### Maximum shift of a host atom and outward shift of the neighbours across a set of oxygen vacancies

We start from 8 oxygen vacancies. For each of them the table gives the maximum shift of a host atom and outward shift of the neighbours, calculated at the MACE-MPA-0+D3(BJ) level with MACE.

```json
[
  {"crystal": "LaScSi2O7", "crystal structure": "C2", "defect": "O vacancy (site 2 of 4), cell of 32 atoms", "max. shift of a host atom (Å)": 0.33, "mean outward shift of neighbours (Å)": -0.29},
  {"crystal": "MgZn5O6", "crystal structure": "P3m1", "defect": "O vacancy (site 1 of 6), cell of 35 atoms", "max. shift of a host atom (Å)": 0.35, "mean outward shift of neighbours (Å)": -0.26},
  {"crystal": "Al2O3", "crystal structure": "R-3c", "defect": "O vacancy, cell of 39 atoms", "max. shift of a host atom (Å)": 0.24, "mean outward shift of neighbours (Å)": -0.07},
  {"crystal": "SiO2", "crystal structure": "rutile", "defect": "O vacancy, cell of 23 atoms", "max. shift of a host atom (Å)": 0.10, "mean outward shift of neighbours (Å)": 0.02},
  {"crystal": "LiRuBi2O6", "crystal structure": "P2_1/c", "defect": "O vacancy (4-fold site), cell of 39 atoms", "max. shift of a host atom (Å)": 0.21, "mean outward shift of neighbours (Å)": 0.03},
  {"crystal": "TiVAl2O6", "crystal structure": "R-3", "defect": "O vacancy, cell of 39 atoms", "max. shift of a host atom (Å)": 0.22, "mean outward shift of neighbours (Å)": 0.09},
  {"crystal": "SrO", "crystal structure": "rock salt", "defect": "O vacancy, cell of 31 atoms", "max. shift of a host atom (Å)": 0.11, "mean outward shift of neighbours (Å)": 0.11},
  {"crystal": "ZrHf3O8", "crystal structure": "P1", "defect": "O vacancy (site 1 of 8), cell of 35 atoms", "max. shift of a host atom (Å)": 0.21, "mean outward shift of neighbours (Å)": 0.14}
]
```

No crystal in the table exceeds the O vacancy in ZrHf3O8 in outward shift of the neighbours (0.14 Å), and none falls below the O vacancy in LaScSi2O7 (-0.29 Å). Compare the maximum shift of a host atom with the outward shift of the neighbours: where the first is larger, the second is usually smaller. A counterexample is found in the O vacancy in ZrHf3O8 and the O vacancy in SiO2: 0.21 Å against 0.10 Å in maximum shift of a host atom, so the O vacancy in ZrHf3O8 has the larger maximum shift of a host atom, but 0.14 Å against 0.02 Å in outward shift of the neighbours, so its outward shift of the neighbours is larger.